**Computed distance to the site's neighbours and maximum gap near the Fermi level of bromine-doped crystals**

Below are distance to the site's neighbours and maximum gap near the Fermi level for 17 bromine-doped crystals. Every value comes from PBEsol calculations done in GPAW.

| crystal | crystal structure | defect | mean distance to neighbours (Å) | max. gap near the Fermi level (eV) |
|---|---|---|---|---|
| W2MoSe3S3 | – | Br-doped, sheet, cell of 27 atoms | 2.663 | 1.30 |
| ZnS | R3m | Br-doped, −1% biaxial strain in the (111) plane, cell of 32 atoms | 2.613 | 1.94 |
| CsI | rock salt | Br-doped, cell of 32 atoms | 3.705 | 3.90 |
| CuCl | zinc blende | Br-doped, cell of 32 atoms | 2.431 | 0.52 |
| SrCa4S5 | R-3m | Br-doped, cell of 30 atoms | 2.996 | 2.25 |
| HfS2 | – | Br-doped, sheet, cell of 36 atoms | 2.804 | 1.11 |
| GeTe | R3m | Br-doped, cell of 32 atoms | 3.028 | 0.25 |
| CsKHCl | P4mm | Br-doped, cell of 32 atoms | 3.309 | 2.87 |
| ZnHgS2 | Cm | Br-doped, cell of 36 atoms | 2.834 | 0.41 |
| GaAs | zinc blende | Br-doped, cell of 54 atoms | 2.771 | 0.21 |
| GeSb2Te3Se | – | Br-doped, sheet, cell of 28 atoms | 2.888 | 0.70 |
| WS2 | – | Br-doped, sheet, cell of 36 atoms | 2.638 | 1.67 |
| GaSb3Te2Se4 | – | Br-doped, sheet, cell of 20 atoms | 3.025 | 0.26 |
| ZnCd2SeS2 | Imm2 | Br-doped, cell of 30 atoms | 2.777 | 1.02 |
| GaInSeS | – | Br-doped, sheet, cell of 36 atoms | 2.694 | 1.32 |
| Pt2SnS6 | – | Br-doped, sheet, cell of 27 atoms | 2.875 | 1.06 |
| Zn2TeS | R3m | Br-doped, cell of 28 atoms | 2.691 | 0.62 |

Plotted against each other, distance to the site's neighbours and maximum gap near the Fermi level scatter without a clear trend in this set.